# Maximum zone-centre phonon frequency without LO shift and minimum optical phonon frequency of crystals that contain hydrogen

This table gives calculated values of the maximum zone-centre phonon frequency without LO shift and minimum optical phonon frequency for 14 crystals that contain hydrogen. The calculations used r2SCAN+D3(BJ) as implemented in the unnamed plane-wave code.

```json
[
  {"crystal": "H3C3S", "structure": "P2_1/c", "max. phonon at Γ, no LO shift (cm⁻¹)": 3115.84, "min. optical phonon at Γ (cm⁻¹)": 18.83},
  {"crystal": "CdH6C2", "structure": "P2_1/c", "max. phonon at Γ, no LO shift (cm⁻¹)": 3129.09, "min. optical phonon at Γ (cm⁻¹)": 24.24},
  {"crystal": "SnH9C3I", "structure": "P2_1/m", "max. phonon at Γ, no LO shift (cm⁻¹)": 3157.89, "min. optical phonon at Γ (cm⁻¹)": 25.48},
  {"crystal": "H3CF", "structure": "P2_1/c", "max. phonon at Γ, no LO shift (cm⁻¹)": 3163.82, "min. optical phonon at Γ (cm⁻¹)": -63.11},
  {"crystal": "H4C5", "structure": "P2_1/c", "max. phonon at Γ, no LO shift (cm⁻¹)": 3190.41, "min. optical phonon at Γ (cm⁻¹)": 61.84},
  {"crystal": "H5C9Cl", "structure": "P-1", "max. phonon at Γ, no LO shift (cm⁻¹)": 3207.21, "min. optical phonon at Γ (cm⁻¹)": 25.05},
  {"crystal": "HSeC2", "structure": "C2/c", "max. phonon at Γ, no LO shift (cm⁻¹)": 3223.27, "min. optical phonon at Γ (cm⁻¹)": 32.98},
  {"crystal": "H3SeC4", "structure": "P2_1/c", "max. phonon at Γ, no LO shift (cm⁻¹)": 3237.41, "min. optical phonon at Γ (cm⁻¹)": 33.92},
  {"crystal": "H3C4O", "structure": "P2_1/c", "max. phonon at Γ, no LO shift (cm⁻¹)": 3280.23, "min. optical phonon at Γ (cm⁻¹)": 42.90},
  {"crystal": "H25C23NO4", "structure": "P-1", "max. phonon at Γ, no LO shift (cm⁻¹)": 3294.08, "min. optical phonon at Γ (cm⁻¹)": 27.09},
  {"crystal": "H9C14NO", "structure": "P2_1/c", "max. phonon at Γ, no LO shift (cm⁻¹)": 3551.40, "min. optical phonon at Γ (cm⁻¹)": 23.71},
  {"crystal": "H4CN2O", "structure": "P-42_1m", "max. phonon at Γ, no LO shift (cm⁻¹)": 3601.41, "min. optical phonon at Γ (cm⁻¹)": 48.29},
  {"crystal": "H4CN2O", "structure": "P2_12_12", "max. phonon at Γ, no LO shift (cm⁻¹)": 3613.02, "min. optical phonon at Γ (cm⁻¹)": 91.75},
  {"crystal": "LiHO", "structure": "P4/nmm", "max. phonon at Γ, no LO shift (cm⁻¹)": 3856.19, "min. optical phonon at Γ (cm⁻¹)": 291.74}
]
```

As a rule, the crystals with the higher maximum zone-centre phonon frequency without LO shift are also those whose minimum optical phonon frequency is higher. H9C14NO and H4C5 go against this tendency. The maximum zone-centre phonon frequency without LO shift of H9C14NO is higher (3551.40 cm⁻¹ against 3190.41 cm⁻¹), while its minimum optical phonon frequency is lower: 23.71 cm⁻¹ against 61.84 cm⁻¹. Of the crystals listed, 6 contain oxygen. Their mean minimum optical phonon frequency is 87.58 cm⁻¹, while that of the others is 19.90 cm⁻¹. When a phonon frequency in the table is negative, it is in fact imaginary, and the structure cannot be stable in the form shown.